## Crystals of space group I4_1/amd: mean nearest-neighbour distance and band gap

This table holds calculated values for 10 crystals of space group I4_1/amd. It gives their mean nearest-neighbour distance and band gap. HSE06 in the unnamed plane-wave code was used.

| crystal | mean nearest-neighbour distance (Å) | band gap (eV) |
|---|---|---|
| ZrSiO4 | 1.707 | 6.5 |
| LaGe2 | 2.783 | 0.0 |
| WB | 2.099 | 0.0 |
| HfCdN2 | 2.215 | 1.6 |
| BiVO4 | 1.817 | 3.9 |
| MgHfN2 | 2.194 | 1.8 |
| LaSi2 | 2.590 | 0.0 |
| ScVO4 | 1.764 | 4.3 |
| Ti2N | 2.029 | 0.0 |
| TiO2 | 1.926 | 3.7 |

Crystals with a larger band gap mostly have a smaller mean nearest-neighbour distance. Compare HfCdN2 and Ti2N. HfCdN2 has a larger band gap, 1.6 eV against 0.0 eV. Yet its mean nearest-neighbour distance is larger, 2.215 Å against 2.029 Å. Mean band gap of the 4 crystals that contain oxygen: 4.6 eV. Mean band gap of the others: 0.6 eV.